Using VASP 6.6.1 at the PBEsol level, I obtained the mean nearest-neighbour distance, Poisson's ratio and bulk modulus for 6 crystals of space group F-43m that contain antimony, as tabulated below. The mean atomic mass is taken from the formula of each crystal and does not come from the computations.

| crystal | mean nearest-neighbour distance (Å) | Poisson's ratio | mean atomic mass (u) | bulk modulus (GPa) |
|---|---|---|---|---|
| CsRbAgSbCl6 | 2.852 | 0.351 | 66.07 | 31.0 |
| Li2CuSb | 2.709 | 0.230 | 49.80 | 58.9 |
| Li2PdSb | 2.725 | 0.315 | 60.52 | 76.2 |
| LiMgPdSb | 2.802 | 0.350 | 64.86 | 80.8 |
| Li2PtSb | 2.718 | 0.336 | 82.68 | 90.0 |
| BaTaSbO6 | 2.074 | 0.245 | 59.56 | 194.1 |

In terms of mean nearest-neighbour distance, CsRbAgSbCl6 (2.852 Å) and BaTaSbO6 (2.074 Å) mark the two ends of the set. As a rule, though not without exceptions, the crystals with a larger mean nearest-neighbour distance are also those whose Poisson's ratio is higher. Compare Li2CuSb and BaTaSbO6. The mean nearest-neighbour distance of Li2CuSb is larger (2.709 Å against 2.074 Å), but its Poisson's ratio is lower (0.230 against 0.245), contrary to the tendency. Although the mean nearest-neighbour distance of Li2CuSb (2.709 Å) is close to that of Li2PtSb (2.718 Å), their Poisson's ratios differ markedly, at 0.230 and 0.336.